This table covers 6 crystals of space group P-43m. For each crystal it gives formation energy and density. The values come from SevenNet-0 calculations run in SevenNet.

| crystal | formation energy (eV/atom) | density (g/cm³) |
|---|---|---|
| LiAlF4 | -3.2231 | 2.44 |
| Be4S3O | -1.3043 | 2.53 |
| Ti4H7F | -0.7704 | 4.05 |
| BeCu3Te4 | -0.1236 | 5.96 |
| CdNiAg3Se4 | -0.0785 | 5.84 |
| GeSn4C3 | 0.7863 | 6.45 |

The density and the formation energy mostly rise together. Where the density is higher, the formation energy is usually higher too. The tendency does not hold for every pair. For BeCu3Te4, the density is higher than for CdNiAg3Se4 (5.96 g/cm³ and 5.84 g/cm³), but the formation energy is lower (-0.1236 eV/atom and -0.0785 eV/atom). Of all crystals in the table, GeSn4C3 has the highest formation energy, with 0.7863 eV/atom. LiAlF4 has the lowest, with -3.2231 eV/atom.